# Table of density of states near the Fermi level, surface energy, work function and mean nearest-neighbour distance for films with (11-20) faces that contain cadmium

The unnamed code was used with PBEsol for all entries. The table holds density of states near the Fermi level, surface energy, work function and mean nearest-neighbour distance. It covers 6 films with (11-20) faces that contain cadmium.

```
crystal          crystal structure    film  DOS within 0.2 eV of the Fermi level (states/eV per atom)  surface energy (J/m²)  work function (eV)  mean nearest-neighbour distance (Å)
Cd4TeS3(11-20)                R-3m   9.7 Å                                                        0.2                    0.6                 4.9                               2.6489
CdPbTe2(11-20)                R-3m  11.2 Å                                                        0.1                    0.4                 4.5                               2.9362
CsCd4As3(11-20)               R-3m   6.7 Å                                                        0.2                    0.4                 4.1                               2.7752
CdGeAsP(11-20)                 R3m   6.1 Å                                                        0.5                    0.4                 5.1                               2.4110
Cd3SeS2(11-20)               P-3m1   5.8 Å                                                        0.3                    0.8                 5.0                               2.6721
ThCd2(11-20)                P6/mmm   7.5 Å                                                        1.1                    1.1                 4.0                               3.0524
```

There is an inverse trend here. Where the work function is larger, the mean nearest-neighbour distance is mostly smaller. An exception is CdPbTe2(11-20) compared with CsCd4As3(11-20). Its work function is larger: 4.5 eV versus 4.1 eV. Its mean nearest-neighbour distance is larger: 2.9362 Å versus 2.7752 Å. Among these crystals, CdGeAsP(11-20) has the largest work function. ThCd2(11-20) has the smallest one.